# Point defects in crystals that contain phosphorus: distance to the site's neighbours and change in volume per atom

This table gives distance to the site's neighbours and change in volume per atom for 11 point defects in crystals that contain phosphorus. They were computed in the unnamed code at the PBEsol level.

```
crystal      crystal structure                                                               defect  mean distance to neighbours (Å)  change in volume (%)
Li3P                  P6_3/mmc   Si-doped, +2% biaxial strain in the (0001) plane, cell of 72 atoms                           2.6909                 0.449
CaP                      P-62m                                           Pb-doped, cell of 36 atoms                           2.5894                 2.475
Cu3PSe4                  I-42m                                           Sn-doped, cell of 40 atoms                           2.5628                 1.735
ZnP2                    Pna2_1                                           Sn-doped, cell of 24 atoms                           2.5600                 2.705
Nb3P2C                     R32                                           As-doped, cell of 24 atoms                           2.5253                 0.911
Al6Sb3AsP2                Pmm2                                           Ru-doped, cell of 48 atoms                           2.5246                -0.526
Al4Ga4As5P3                 Pm                                           Ge-doped, cell of 32 atoms                           2.4425                 0.865
Al3InAs3P                   Pm                                           Ga-doped, cell of 32 atoms                           2.4398                -0.029
Zn3P2                 P4_2/nmc                                           Si-doped, cell of 40 atoms                           2.4226                 0.035
In4CdP4S                   R3m                                           Al-doped, cell of 40 atoms                           2.4031                -1.126
AlP                  NiAs type  C-doped, −0.5% biaxial strain in the (0001) plane, cell of 72 atoms                           2.1987                -0.572
```

The largest change in volume per atom in the table belongs to Sn-doped ZnP2, at 2.705 %, and the smallest to Al-doped In4CdP4S, at -1.126 %. The distance to the site's neighbours and the change in volume per atom tend to rise together: a larger distance to the site's neighbours usually goes with a larger change in volume per atom. Compare Si-doped Li3P and Sn-doped ZnP2: the distance to the site's neighbours is 2.6909 Å for Si-doped Li3P and 2.5600 Å for Sn-doped ZnP2, while the change in volume per atom is 0.449 % and 2.705 %. So the crystal with the larger distance to the site's neighbours here has the smaller change in volume per atom. Of the crystals, 4 contain aluminium. Their mean change in volume per atom is -0.066 %, compared with 1.026 % for the remainder.